The table lists the minimum direct gaps of 10 crystals of space group Cm, calculated with mBJ in VASP 6.6.1. Lattice parameters and atomic positions were fixed at the values from an r2SCAN relaxation. The mean atomic mass was obtained from the formula of each crystal, not calculated.

\begin{tabular}{lrr}
\hline
crystal & mean atomic mass (u) & minimum direct gap (eV) \\
\hline
YScB4N6 & 21.8 & 3.0 \\
Y3Sc2In3N8 & 50.8 & 2.1 \\
MgVAsO6 & 27.4 & 3.0 \\
YScAl4N6 & 27.2 & 3.7 \\
ScAl3O6 & 22.2 & 5.6 \\
W3MoO12 & 52.5 & 2.1 \\
Ge2Sb2S5 & 61.0 & 0.5 \\
Al3InS6 & 38.8 & 2.4 \\
InBi3Te5Se & 145.9 & 1.1 \\
YScGa4N6 & 41.4 & 3.9 \\
\hline
\end{tabular}

The largest minimum direct gap in the table belongs to ScAl3O6 (5.6 eV), the smallest minimum direct gap to Ge2Sb2S5 (0.5 eV). Across the table, a higher mean atomic mass generally occurs with a smaller minimum direct gap. The trend does not hold for YScGa4N6 and YScB4N6, among others: YScGa4N6 has the higher mean atomic mass of the two (41.4 u against 21.8 u) but a larger minimum direct gap (3.9 eV against 3.0 eV). The mean minimum direct gap is 3.7 eV among the 5 crystals that contain scandium and 1.8 eV among the rest. In the series YScB4N6 3.0 eV, YScAl4N6 3.7 eV, YScGa4N6 3.9 eV, one element moves down its group, and the minimum direct gap increases with every step. The mean atomic mass of YScB4N6 (21.8 u) is close to that of ScAl3O6 (22.2 u), yet their minimum direct gap values differ clearly (3.0 eV and 5.6 eV).